Results for point defects in crystals that contain cobalt: change in volume per atom and distance to the site's neighbours

The table below gives the change in volume per atom and distance to the site's neighbours of 13 point defects in crystals that contain cobalt, as calculated with MACE-MPA-0 in MACE.

| crystal | crystal structure | defect | change in volume (%) | mean distance to neighbours (Å) |
|---|---|---|---|---|
| LiCo2O4 | P2/m | 12.5% Fe | 2.708 | 1.98 |
| FeCoB2 | P2_1/m | 12.5% Mn | 0.206 | 2.14 |
| CoNi2Si6 | Immm | Fe-doped, cell of 36 atoms | 0.134 | 2.32 |
| Co3S4 | Fd-3m | 16.7% Mn | 2.347 | 2.33 |
| Al2CoNi3 | P4mm | Si-doped, cell of 24 atoms | −1.060 | 2.36 |
| FeCo2Si | Heusler | V-doped, cell of 32 atoms | 0.097 | 2.42 |
| NaCoO2 | P6_3/mmc | 12.5% Pb | 3.867 | 2.48 |
| Co5Cu | P-62m | 16.7% Ni | −0.251 | 2.48 |
| Co9Pd5 | P3m1 | 3.7% Fe | 0.253 | 2.61 |
| CoSi | R3 | Bi-doped, +1.6% biaxial strain in the (111) plane, cell of 32 atoms | 2.639 | 2.68 |
| ZrCoSb | half-Heusler | Pb-doped, cell of 24 atoms | 0.900 | 2.70 |
| CoBi3 | Pnma | 8.33% In | −0.623 | 2.73 |
| YCo2 | cubic Laves | 6.25% Sr | 0.829 | 3.08 |

The distance to the site's neighbours is largest for YCo2 with 6.25% Sr (3.08 Å) and smallest for LiCo2O4 with 12.5% Fe (1.98 Å). No clear tendency is found when the distance to the site's neighbours is compared with the change in volume per atom in this set.